Calculated energy of the first bright exciton and refractive index at 589 nm with excitons for 18 crystals that contain carbon are tabulated here. Method: HSE06+BSE, program: VASP. Geometries come from an earlier relaxation with HSE06+D3.

```
crystal   structure  first bright exciton (eV)  refractive index at 589 nm, with excitons
H4CN2O       P2_1/c                        4.8                                        1.6
PbH9C3Cl     P2_1/m                        4.1                                        1.9
AgCN           P6mm                        3.5                                        2.1
CdH6C2       P2_1/c                        4.1                                        2.0
H3CF         P2_1/c                        7.3                                        1.5
GeH9C3Cl     P2_1/m                        4.9                                        1.7
H4CSN2       P2_1/c                        4.7                                        1.8
H4SeCN2        Pnma                        3.3                                        2.0
AgC2N3         Cmcm                        3.9                                        2.0
SnH9C3Cl     P2_1/m                        4.5                                        1.8
H4CSN2         Pnma                        3.7                                        2.0
H4C5         P2_1/c                        3.1                                        2.0
CuC2N3         Cmcm                        3.3                                        2.3
TeH4CN2      P2_1/c                        3.1                                        2.0
HgH6C2       P2_1/c                        4.5                                        1.9
CF4            C2/c                        9.6                                        1.3
CuCN           P6mm                        2.8                                        2.5
H4CSN2       Pmc2_1                        3.7                                        2.0
```

Where the refractive index at 589 nm with excitons is higher, the energy of the first bright exciton is lower in most cases. AgCN and H4C5 run against this: AgCN has the higher refractive index at 589 nm with excitons (2.1 against 2.0), yet its energy of the first bright exciton is higher, 3.5 eV against 3.1 eV. Likewise, CuC2N3 has a higher refractive index at 589 nm with excitons than TeH4CN2 (2.3 against 2.0) while its energy of the first bright exciton (3.3 eV) is higher than that of TeH4CN2 (3.1 eV). Averaged over the 10 crystals that contain nitrogen, the energy of the first bright exciton is 3.7 eV, against 5.3 eV for the remaining ones.